Calculations with SG4 in VASP give the band gap and bulk modulus listed below for 13 crystals that contain aluminium.

```
crystal	structure	band gap (eV)	bulk modulus (GPa)
AlInO2	I4mm	2.3	110.19
AlTlAsP	R3m	0.2	64.00
Mg2Al3GaO8	R-3m	4.4	188.27
MgAlGaO4	Imma	3.9	184.15
AlAgTe2	P-4m2	0.6	50.29
AlCuTe2	Pmn2_1	0.2	55.70
Mg2AlGa3O8	R-3m	3.5	179.56
Al4GaAs3P2	I-4m2	1.3	78.39
MgAl2O4	spinel	5.2	192.35
AlIn3O4	Amm2	1.2	95.21
Sc2AlGa	P4/mmm	0.0	81.32
Al4GaSb2As3	I-4m2	0.6	64.93
Al4GaAs3N2	I-4m2	1.0	105.04
```

The bulk modulus is highest for MgAl2O4, at 192.35 GPa, and lowest for AlAgTe2, at 50.29 GPa. As a general tendency, the band gap is larger where the bulk modulus is higher.

The tendency does not hold for every pair. For Sc2AlGa, the bulk modulus is higher than for AlAgTe2 (81.32 GPa and 50.29 GPa), but the band gap is smaller (0.0 eV and 0.6 eV). For the 4 crystals that contain magnesium, the bulk modulus averages 186.08 GPa. The other crystals average 78.34 GPa.

Whether all of these crystals can actually be made is not settled by calculations of this kind, and some exist only on paper.